To get a feel for how such data can be read, we start from a table of 16 crystals of three elements. Their volume per atom and density were calculated with PBEsol in VASP. One column needs no calculation at all: the mean atomic mass comes straight from the formula of each crystal.

| crystal | mean atomic mass (u) | volume per atom (Å³) | density (g/cm³) |
|---|---|---|---|
| ScPbSe2 (P4/mmm) | 102.5 | 24.35 | 7.0 |
| Ce2BiSb (R-3m) | 152.7 | 31.55 | 8.0 |
| CoAsS (P2_13) | 55.3 | 13.85 | 6.6 |
| TiAlN2 (P4/nmm) | 25.7 | 8.85 | 4.8 |
| Sn2PbTe3 (P-3m1) | 137.9 | 31.88 | 7.2 |
| Ni2NF (P-4m2) | 37.6 | 10.05 | 6.2 |
| Cd6TeS5 (P3m1) | 80.2 | 26.22 | 5.1 |
| Nb6AlPt (P-4m2) | 97.4 | 16.90 | 9.6 |
| AlPtIr (P3m1) | 138.1 | 14.24 | 16.1 |
| GdNi3B (Pm-3m) | 68.8 | 12.68 | 9.0 |
| Mn4Al5Ni (P4/mmm) | 41.3 | 12.50 | 5.5 |
| CaAg2Pt3 (Cmmm) | 140.2 | 18.73 | 12.4 |
| LuAlO3 (P2_1/m) | 50.0 | 11.02 | 7.5 |
| Rb4HCl3 (Imma) | 56.2 | 33.44 | 2.8 |
| CsCaH3 (cubic perovskite) | 35.2 | 18.75 | 3.1 |
| TiAl6Co6 (P6/mmm) | 43.3 | 12.50 | 5.8 |

Of all the crystals listed, AlPtIr has the highest density (16.1 g/cm³) and Rb4HCl3 the lowest (2.8 g/cm³). As a rule of thumb for this table, a higher density mostly comes with a higher mean atomic mass, even if not every pair of crystals follows it. We should not expect the rule to hold for every pair. For Ni2NF and Rb4HCl3, the density values are 6.2 g/cm³ and 2.8 g/cm³, so Ni2NF has the higher one, but the mean atomic mass values are 37.6 u and 56.2 u, and the mean atomic mass of Ni2NF is lower. The heavier atoms of Rb4HCl3 would, on their own, make it denser than Ni2NF. They are, however, spread over more space, 33.44 Å³ per atom compared with 10.05 Å³, and since density is mean atomic mass over volume per atom, this is why Rb4HCl3 ends up the less dense crystal. Another case worth looking at is LuAlO3, whose density of 7.5 g/cm³ is higher than the 5.1 g/cm³ of Cd6TeS5, while its mean atomic mass of 50.0 u is nevertheless lower than the 80.2 u we find for Cd6TeS5. Comparing Cd6TeS5 and LuAlO3, we find that Cd6TeS5 has the heavier atoms but still the lower density. Density is the mean atomic mass divided by the volume per atom, and the volume per atom of Cd6TeS5 is 26.22 Å³, compared with 11.02 Å³ for LuAlO3. That difference in volume explains the result. Among the crystals listed, 3 contain platinum. Their density averages 12.7 g/cm³, compared with 6.0 g/cm³ for the others.